## Crystals that contain gallium: band gaps

For 12 crystals that contain gallium, the band gaps were calculated with SCAN using VASP, and the results are collected in the following table. The crystal structures were relaxed beforehand with a different method, PBE. The mean atomic mass is not a result of the calculations. It follows directly from the chemical formula.

| crystal | band gap (eV) | mean atomic mass (u) |
|---|---|---|
| Al3GaO6 (R32) | 5.2 | 24.67 |
| AlGaO3 (R3c) | 4.2 | 28.94 |
| LuGa3O6 (R3) | 3.2 | 48.01 |
| Al5GaIn6As2P10 (P1) | 1.5 | 56.38 |
| YSc2AlGa2N6 (Pmm2) | 1.4 | 35.77 |
| Ga4As3P (P-43m) | 0.7 | 66.83 |
| AlGaIn2As4 (Pmm2) | 0.3 | 78.25 |
| MnGa4 (Im-3m) | 0.0 | 66.77 |
| Ga3Ag3Sn2 (Pmm2) | 0.0 | 96.27 |
| Al3Ga3Sb5P (P3m1) | 0.0 | 77.49 |
| GaInSbP (Pmm2) | 0.0 | 84.32 |
| HfGaHg (P-6m2) | 0.0 | 149.60 |

The mean band gap is 4.2 eV among the 3 crystals that contain oxygen and 0.4 eV among those that do not. Crystals with a larger band gap tend to have a lower mean atomic mass, although the relation is not strict. Not every pair follows this rule. With 0.3 eV against 0.0 eV, AlGaIn2As4 has a larger band gap than MnGa4, but its mean atomic mass is higher: 78.25 u compared with 66.77 u.